## Effective electron mass and minimum direct gap of crystals that contain bismuth

The table below lists the effective electron mass and minimum direct gap of 7 crystals that contain bismuth, as calculated with r2SCAN in VASP 6.6.1. All structures used here were previously relaxed with PBEsol.

```
crystal,electron mass (mₑ),minimum direct gap (eV)
YV2BiO8 (I-4),2.318,2.723
AlFe2BiO6 (R3),1.780,1.406
Ba2TaBiS6 (Fm-3m),0.647,1.413
KSn2BiO6 (P4/mmm),0.380,3.455
LaAl2BiO6 (R32),0.329,3.313
Rb2LiBiCl6 (P4/mmm),0.225,1.879
CuBiSeO (P4/nmm),0.203,0.780
```

For this set of crystals, knowing the effective electron mass gives little indication of the minimum direct gap. Among the crystals listed, KSn2BiO6 has the largest minimum direct gap, at 3.455 eV, and CuBiSeO the smallest, at 0.780 eV.